# Calculated band gaps of crystals that contain lead

We calculated the band gaps of 10 crystals that contain lead with mBJ, using VASP, and collected the results in the table below. The geometries used here had been relaxed with r2SCAN first. No calculation was needed for the mean atomic mass. It is fixed by each formula.

```
crystal	band gap (eV)	mean atomic mass (u)
Sn2Pb3S5 (C2/m)	0.6	102
Pb2TeS (P4/nmm)	0.8	144
ZrSnPb2Se6 (Cm)	1.2	110
Cd2Pb2TeSeS2 (Amm2)	1.5	114
LiRePb2O6 (Fm-3m)	1.9	70
SiPbO3 (cubic perovskite)	2.3	57
LiPbBO4 (I-4)	2.8	41
CaZrTiPbO6 (I-4)	3.1	48
ScTaPb2O6 (C2/m)	3.4	74
Ba4Zr5PbO15 (P4/mmm)	4.2	58
```

Crystals with a larger band gap tend to have a lower mean atomic mass. Compare ScTaPb2O6 and SiPbO3. The band gap is 3.4 eV for ScTaPb2O6 and 2.3 eV for SiPbO3, so ScTaPb2O6 has the larger band gap. Still, its mean atomic mass of 74 u is higher than the 57 u of SiPbO3.

The mean band gap is 3.0 eV among the 6 crystals that contain oxygen and 1.0 eV among the others. Of all entries, Ba4Zr5PbO15 has the largest band gap (4.2 eV) and Sn2Pb3S5 the smallest band gap (0.6 eV). Some of these crystals exist only on paper. Whether the others can all be made is not something these calculations show.